**Crystals of space group P3m1: volume per atom and density**

None of the numbers in this table were measured. They are the volume per atom and density of 10 crystals of space group P3m1, computed with SevenNet-l3i5 in SevenNet 0.13.0. Unlike the other columns, the mean atomic mass requires no calculation of the crystal. The formula alone fixes it.

```
crystal     volume per atom (Å³)  density (g/cm³)  mean atomic mass (u)
Al7GaN8                     10.8             3.57                 23.17
Zn2Sn2SeS3                  27.2             4.14                 67.92
Si7Ge4SnC4                  16.2             4.20                 40.87
TiAl2Ag                     17.1             5.11                 52.43
SiSn5                       33.3             5.16                103.61
Ge5Sn                       25.5             5.23                 80.31
SiGe3Pb2                    28.6             6.40                110.06
AgSbTeSe                    27.0             6.71                109.05
HfTiC2                      13.7             7.59                 62.59
TiNbAl2Co8                  12.1             7.60                 55.52
```

No crystal here exceeds SiSn5 in volume per atom, which reaches 33.3 Å³, and none falls below Al7GaN8, at 10.8 Å³. As a rule of thumb, the mean atomic mass follows the volume per atom here. A crystal whose volume per atom is larger mostly has a mean atomic mass that is higher. The tendency does not hold everywhere. Compared with TiNbAl2Co8, Si7Ge4SnC4 has a larger volume per atom (16.2 Å³ against 12.1 Å³) but a lower mean atomic mass (40.87 u against 55.52 u).